Volume per atom and density of crystals that contain aluminium

Using GPAW 26.7.0 with PBEsol, we computed the volume per atom and density of 13 crystals that contain aluminium. The table gives the values. We did not compute the mean atomic mass. It was obtained from the chemical formula.

```json
[
  {"crystal": "AlAu", "structure": "CsCl type", "mean atomic mass (u)": 112.0, "volume per atom (Å³)": 16.11, "density (g/cm³)": 11.5},
  {"crystal": "AlPt", "structure": "CsCl type", "mean atomic mass (u)": 111.0, "volume per atom (Å³)": 14.36, "density (g/cm³)": 12.8},
  {"crystal": "AlRh", "structure": "CsCl type", "mean atomic mass (u)": 64.9, "volume per atom (Å³)": 12.68, "density (g/cm³)": 8.5},
  {"crystal": "Zr2AlSi", "structure": "Amm2", "mean atomic mass (u)": 59.4, "volume per atom (Å³)": 18.32, "density (g/cm³)": 5.4},
  {"crystal": "AlCu", "structure": "CsCl type", "mean atomic mass (u)": 45.3, "volume per atom (Å³)": 13.01, "density (g/cm³)": 5.8},
  {"crystal": "AlNi", "structure": "P4/mmm", "mean atomic mass (u)": 42.8, "volume per atom (Å³)": 11.83, "density (g/cm³)": 6.0},
  {"crystal": "Al2Cu", "structure": "I4/mmm", "mean atomic mass (u)": 39.2, "volume per atom (Å³)": 15.73, "density (g/cm³)": 4.1},
  {"crystal": "Al2Cu", "structure": "P4/mmm", "mean atomic mass (u)": 39.2, "volume per atom (Å³)": 15.96, "density (g/cm³)": 4.1},
  {"crystal": "TiAl", "structure": "WC type", "mean atomic mass (u)": 37.4, "volume per atom (Å³)": 16.18, "density (g/cm³)": 3.8},
  {"crystal": "Al3Cu", "structure": "Cu3Au type", "mean atomic mass (u)": 36.1, "volume per atom (Å³)": 14.78, "density (g/cm³)": 4.1},
  {"crystal": "TiAl3", "structure": "Pmm2", "mean atomic mass (u)": 32.2, "volume per atom (Å³)": 15.87, "density (g/cm³)": 3.4},
  {"crystal": "KAlO3", "structure": "cubic perovskite", "mean atomic mass (u)": 22.8, "volume per atom (Å³)": 11.08, "density (g/cm³)": 3.4},
  {"crystal": "AlO", "structure": "CsCl type", "mean atomic mass (u)": 21.5, "volume per atom (Å³)": 10.28, "density (g/cm³)": 3.5}
]
```

As a tendency, a higher mean atomic mass went with a higher density in this table. The trend did not hold for Zr2AlSi and AlNi: Zr2AlSi had the higher mean atomic mass (59.4 u, against 42.8 u for AlNi), but its density, 5.4 g/cm³, was lower than that of AlNi, 6.0 g/cm³. For Zr2AlSi the mean atomic mass was higher than for AlNi, yet the density was lower. This followed from the volume per atom, which was 18.32 Å³ for Zr2AlSi and 11.83 Å³ for AlNi.